## Table: density of states near the Fermi level and substitution energy for point defects in crystals that contain platinum

Here I collect 9 point defects in crystals that contain platinum together with their density of states near the Fermi level and substitution energy. All values come from my own rev-vdW-DF2 calculations in Quantum ESPRESSO 7.5.

<table>
<tr><th>crystal</th><th>crystal structure</th><th>defect</th><th>DOS within 0.4 eV of the Fermi level (states/eV per atom)</th><th>substitution energy (eV)</th></tr>
<tr><td>PtSnSe4</td><td>P2/m</td><td>Zr-doped, cell of 24 atoms</td><td>0.19</td><td>-2.2</td></tr>
<tr><td>HfPtSe4</td><td>P-3m1</td><td>P-doped, cell of 24 atoms</td><td>0.23</td><td>0.7</td></tr>
<tr><td>ZrPt2Se6</td><td>P-3m1</td><td>Ta-doped, cell of 36 atoms</td><td>0.27</td><td>2.0</td></tr>
<tr><td>Pt3Se5S</td><td>Cm</td><td>Sb-doped, cell of 27 atoms</td><td>0.28</td><td>0.0</td></tr>
<tr><td>TiPtS4</td><td>P-3m1</td><td>Ta-doped, cell of 24 atoms</td><td>0.29</td><td>0.8</td></tr>
<tr><td>PtSe2</td><td>CdI2 type</td><td>In-doped, cell of 27 atoms</td><td>0.30</td><td>0.4</td></tr>
<tr><td>Pt3Te2Se2S2</td><td>P3m1</td><td>As-doped, cell of 36 atoms</td><td>0.32</td><td>0.2</td></tr>
<tr><td>Pt3TeSe5</td><td>P31m</td><td>Ag-doped, cell of 27 atoms</td><td>0.34</td><td>1.2</td></tr>
<tr><td>PdPtTeS</td><td>R3m</td><td>P-doped, cell of 28 atoms</td><td>0.48</td><td>-0.1</td></tr>
</table>

At one end of the range in density of states near the Fermi level stands P-doped PdPtTeS with 0.48 states/eV per atom, at the other Zr-doped PtSnSe4 with 0.19 states/eV per atom. I can make out no clear relation between density of states near the Fermi level and substitution energy in this table. The mean density of states near the Fermi level is 0.38 states/eV per atom for the 3 crystals that contain tellurium and 0.26 states/eV per atom for all others. Every defect considered is neutral, and I measure its energy against the pure elements as the source and sink of atoms.